Below are 7 crystals that contain oxygen. For each one the table gives the maximum atomic spin moment and density of states near the Fermi level, as calculated with TPSS in VASP 6.6.1. For the record, PBE was used to relax the crystal structures before these values were calculated.

```json
[
  {"crystal": "NbMnO4", "structure": "I-4m2", "max. spin moment of an atom (μB)": 3.6, "DOS within 0.2 eV of the Fermi level (states/eV per atom)": 0.245},
  {"crystal": "La2FeBiO6", "structure": "P-6m2", "max. spin moment of an atom (μB)": 3.6, "DOS within 0.2 eV of the Fermi level (states/eV per atom)": 0.283},
  {"crystal": "BaRu2PbO6", "structure": "Imm2", "max. spin moment of an atom (μB)": 1.4, "DOS within 0.2 eV of the Fermi level (states/eV per atom)": 0.302},
  {"crystal": "Na2CrO2", "structure": "Immm", "max. spin moment of an atom (μB)": 3.1, "DOS within 0.2 eV of the Fermi level (states/eV per atom)": 0.415},
  {"crystal": "Ba2CaOsO6", "structure": "Fm-3m", "max. spin moment of an atom (μB)": 1.3, "DOS within 0.2 eV of the Fermi level (states/eV per atom)": 0.460},
  {"crystal": "VO2", "structure": "rutile", "max. spin moment of an atom (μB)": 1.0, "DOS within 0.2 eV of the Fermi level (states/eV per atom)": 0.491},
  {"crystal": "LaIrPb2O6", "structure": "R-3", "max. spin moment of an atom (μB)": 0.0, "DOS within 0.2 eV of the Fermi level (states/eV per atom)": 0.633}
]
```

Crystals with a higher density of states near the Fermi level tend to have a smaller maximum atomic spin moment, though there are exceptions. Counterexample: Na2CrO2, density of states near the Fermi level 0.415 states/eV per atom, maximum atomic spin moment 3.1 μB, against BaRu2PbO6, density of states near the Fermi level 0.302 states/eV per atom, maximum atomic spin moment 1.4 μB. The density of states near the Fermi level is higher for Na2CrO2, the maximum atomic spin moment larger.